For 10 crystals that contain scandium, the table gives the band gaps. These are calculated values, obtained with SCAN in VASP. The crystal structures were relaxed beforehand with PBE, a different method from the one used for the values here. The mean atomic mass in the table is taken from the formula, not from the calculations.

```
crystal    structure  mean atomic mass (u)  band gap (eV)
ScIr6AsP3        P-6                 124.2            0.0
Sc5PN4          C2/m                  31.2            0.0
ScGaN2        P4/mmm                  35.7            0.0
Sc2GaN3       I4/mmm                  33.6            0.9
Sc3InN4       P2_1/m                  38.2            1.2
ScFePd          Imma                  69.1            0.0
Sc5Al2N7        R-3m                  26.9            0.7
La2ScInO6         R3                  53.4            4.5
ScInN2          Cmmm                  46.9            1.4
ScAuGe      P4_2/mmc                 104.9            0.0
```

Averaged over the 3 crystals that contain indium, the band gap is 2.4 eV, compared with 0.2 eV for the rest. In this table the band gap and the mean atomic mass show no clear relation to each other.